Results for crystals that contain cobalt: net spin moments per atom

This table gives the net spin moments per atom of 18 crystals that contain cobalt. The values are results of calculations with r2SCAN in the unnamed plane-wave code. Before these calculations, all structures were relaxed with PBE. The mean atomic mass in the table was not computed. It is fixed by the chemical formula.

```
crystal       structure  net moment per atom (μB)  mean atomic mass (u)
MnCoRu2O6            R3                       0.8                  41.2
CoNiPt             P3m1                       1.0                 104.2
MnFeCo2Ni4         Pmm2                       1.6                  57.9
Na2CoSnO4          C2/m                       0.4                  36.0
Fe2Co5             C2/m                       2.1                  58.1
Co2Mo       cubic Laves                       1.3                  71.3
ZrTaAl4Co6         Pmm2                       0.3                  61.1
TaCo8NiW2          Pmm2                       0.2                  89.9
Fe3Co5             Pmm2                       2.2                  57.8
NbCo3Ir3Mo           Pm                       0.4                 117.8
Li2TiCoO4          C2/m                       0.4                  23.1
Fe6Co6NiPt         P4mm                       2.1                  67.3
CoSb2O4        P4_2/mbc                       0.4                  52.3
Co4NiCu3             P2                       1.0                  60.6
GaCoAgO3         Pmn2_1                       0.5                  47.4
CoNiF4             Cmmm                       0.2                  32.3
HfCoO3              R-3                       0.6                  57.1
CoIr               R-3m                       0.0                 125.6
```

In this table, the net spin moment per atom and the mean atomic mass show no clear relation. On average, the net spin moment per atom is 2.0 μB for the 4 crystals that contain iron, and 0.5 μB for the rest.